For 8 crystals of three elements I computed the net spin moment per atom, degree of spin polarisation near the Fermi level and Fermi velocity with revPBE in SIESTA. The table gives the results. I used structures that had been relaxed beforehand with PBEsol. Only the mean atomic mass is not a calculated quantity here, since it follows from the formula.

\begin{tabular}{lrrrr}
\hline
crystal & net moment per atom (μB) & mean atomic mass (u) & degree of spin polarisation (\%) & mean Fermi velocity (×10⁵ m/s) \\
\hline
CoNiRu2 (R-3m) & 0.25 & 79.94 & 5.4 & 3.512 \\
CrWN2 (P-6m2) & 0.33 & 65.96 & 46.1 & 2.657 \\
MnWB2 (Amm2) & 0.50 & 65.10 & 9.6 & 4.210 \\
Ni2PdPt (Pmmm) & 0.54 & 104.72 & 66.4 & 2.605 \\
CoNi2Cu (P2/m) & 0.69 & 59.97 & 73.1 & 2.416 \\
NiReBi (half-Heusler) & 0.97 & 151.29 & 48.0 & 2.888 \\
TaFeRu2 (Heusler) & 1.13 & 109.73 & 24.6 & 3.661 \\
Mn2PdPt (Pmmm) & 2.20 & 102.84 & 26.0 & 6.286 \\
\hline
\end{tabular}

- The highest degree of spin polarisation near the Fermi level I found is that of CoNi2Cu (73.1 %). The lowest degree of spin polarisation near the Fermi level is that of CoNiRu2 (5.4 %).
- Broadly, the Fermi velocity falls as the degree of spin polarisation near the Fermi level rises across the table, though not in every case.
- Compared with CoNiRu2, Mn2PdPt has a higher degree of spin polarisation near the Fermi level (26.0 % against 5.4 %) and still a Fermi velocity that is higher (6.286 ×10⁵ m/s against 3.512 ×10⁵ m/s).
- Taking the 4 crystals that contain nickel separately, I get a mean degree of spin polarisation near the Fermi level of 48.2 %. The other crystals average 26.6 %.